The following elastic constant C44 and shear modulus of 16 crystals that contain nitrogen were calculated with UPET at the PET-OMAD-S level.

| crystal | structure | C44 (GPa) | shear modulus (GPa) |
|---|---|---|---|
| CsAu3IN | P3m1 | 6.89 | 6.04 |
| MgZr2IN3 | P4/mmm | 26.93 | 59.36 |
| NbRuCN | P-6m2 | 37.61 | 51.88 |
| Ga2In3N5 | R3m | 52.90 | 62.60 |
| AlGaIn2N4 | P3m1 | 56.18 | 68.47 |
| Y2GaN3 | P-3m1 | 60.39 | 38.90 |
| Ga2InN3 | P3m1 | 61.86 | 74.78 |
| La3Ge2N3O4 | I-4m2 | 95.85 | 104.78 |
| Sc4InN5 | R-3m | 110.10 | 129.45 |
| HfTi3N4 | Pm-3m | 115.81 | 154.45 |
| ZrHfTiN3 | P-6m2 | 120.08 | 142.70 |
| ScGaN2 | P4/mmm | 160.85 | 151.11 |
| HfMoN2 | P-3m1 | 183.85 | 153.29 |
| GaBN2 | P-4m2 | 194.95 | 168.87 |
| WMo3N4 | P-3m1 | 210.21 | 180.87 |
| ZrMo3N4 | P-3m1 | 262.83 | 204.61 |

The elastic constants C44 span 6.89 GPa (CsAu3IN) to 262.83 GPa (ZrMo3N4). A higher elastic constant C44 generally goes with a higher shear modulus across these crystals. Compare Y2GaN3 with MgZr2IN3: the elastic constant C44 is 60.39 GPa against 26.93 GPa, while the shear modulus is 38.90 GPa against 59.36 GPa, so the shear modulus of Y2GaN3 is lower despite its higher elastic constant C44. The 3 crystals that contain molybdenum have a mean elastic constant C44 of 218.96 GPa, the others one of 84.65 GPa.